### Crystals of two elements: band gaps

This file holds band gaps for 9 crystals of two elements. The values come from TPSS calculations run in VASP. Unlike the other values, the mean atomic mass does not come from the calculations. It is fixed by the formula.

```
crystal              band gap (eV)  mean atomic mass (u)
YbPt5 (P6/mmm)                 0.0                191.41
V2Co (antifluorite)            0.0                 53.61
HfCo2 (cubic Laves)            0.0                 98.79
CdPt (P4/mmm)                  0.0                153.75
InP (wurtzite)                 0.7                 72.90
PbTe (rock salt)               0.9                167.40
Ge3N4 (I-43d)                  1.5                 39.13
SrC2 (I4/mmm)                  1.8                 37.21
AlAs (wurtzite)                1.9                 50.95
```

Crystals with a larger band gap mostly have a lower mean atomic mass. There are exceptions. PbTe is an exception. Its band gap is larger than that of V2Co (0.9 eV against 0.0 eV). Yet its mean atomic mass is higher: 167.40 u against 53.61 u.